### Calculated maximum atomic spin moment, density of states near the Fermi level and degree of spin polarisation near the Fermi level of crystals that contain chromium

Calculated values (PBE, Quantum ESPRESSO) of the maximum atomic spin moment, density of states near the Fermi level and degree of spin polarisation near the Fermi level are tabulated for 7 crystals that contain chromium. The crystal structures had been relaxed beforehand with PBEsol.

```
crystal           max. spin moment of an atom (μB)  DOS within 0.2 eV of the Fermi level (states/eV per atom)  degree of spin polarisation (%)
CrAgO2 (R-3m)                                  1.9                                                        0.6                            84.98
ZrHfCrN3 (I4mm)                                2.3                                                        0.3                             5.59
CrCoAs2 (Pmc2_1)                               1.6                                                        0.7                             9.93
CrGeTe2 (Pnnm)                                 3.7                                                        0.3                            93.88
CrCoBi2O6 (P4mm)                               2.1                                                        0.3                            80.15
ScCrH2 (Pmmm)                                  1.8                                                        0.4                            12.89
Cr4CN3 (Pm-3m)                                 2.0                                                        0.9                            55.58
```

A larger maximum atomic spin moment tends to go with a lower density of states near the Fermi level, though not in every case. Cr4CN3 and ScCrH2 run against this. Cr4CN3 has the larger maximum atomic spin moment (2.0 μB against 1.8 μB), but its density of states near the Fermi level, 0.9 states/eV per atom, is higher than the 0.4 states/eV per atom of ScCrH2.